# Results for point defects in crystals that contain sulfur: maximum atomic spin moment and distance to the site's neighbours

Using the unnamed code with rVV10, we computed the maximum atomic spin moment and distance to the site's neighbours of 7 point defects in crystals that contain sulfur. The table gives the values.

| crystal | crystal structure | defect | max. spin moment of an atom (μB) | mean distance to neighbours (Å) |
|---|---|---|---|---|
| GaS | R-3m | Ge-doped, cell of 28 atoms | 0.120 | 2.513 |
| SiS2 | P2_1/c | 6.25% In | 0.143 | 2.496 |
| Sb2S3 | Pnma | Si-doped, cell of 40 atoms | 0.231 | 2.191 |
| SnS2 | P6_3mc | Au-doped, cell of 54 atoms | 0.247 | 2.564 |
| Co3Cu3Se2S4 | P3m1 | 16.7% Cl | 0.698 | 2.303 |
| ZrS3 | P2_1/m | 25% V, +2% biaxial strain in the (001) plane | 1.062 | 2.577 |
| ZrS2 | CdI2 type | Mo-doped, cell of 27 atoms | 1.335 | 2.506 |

We found no clear connection between the distance to the site's neighbours and the maximum atomic spin moment of these crystals. Of the crystals in the table, ZrS3 with 25% V had the largest distance to the site's neighbours (2.577 Å) and Si-doped Sb2S3 the smallest distance to the site's neighbours (2.191 Å).